## Maximum atomic spin moments computed for crystals of four elements

We used VASP with r2SCAN to calculate the maximum atomic spin moments of 9 crystals of four elements, and the table summarizes what came out. Before the calculations, the structures were relaxed with a different method, PBE+U. The mean atomic mass needs no calculation, as it follows from the formula alone.

| crystal | structure | mean atomic mass (u) | max. spin moment of an atom (μB) |
|---|---|---|---|
| MnCdSi2O6 | C2/c | 32.0 | 4.5 |
| Sr4V3RuO12 | Im-3m | 39.8 | 1.1 |
| Mg3Mn3B4O12 | R3 | 21.5 | 4.5 |
| Rb2CrInF6 | Fm-3m | 45.2 | 2.9 |
| ZrTlFeF7 | Cmcm | 48.4 | 3.7 |
| BaLa2Co2O7 | Cmcm | 53.8 | 2.8 |
| K2Fe4GeO9 | C2 | 32.4 | 4.0 |
| BaLu2MnF10 | I4/mmm | 52.3 | 4.6 |
| Cs2MnNiF6 | R3m | 49.3 | 4.6 |

No consistent trend links the mean atomic mass to the maximum atomic spin moment in these data.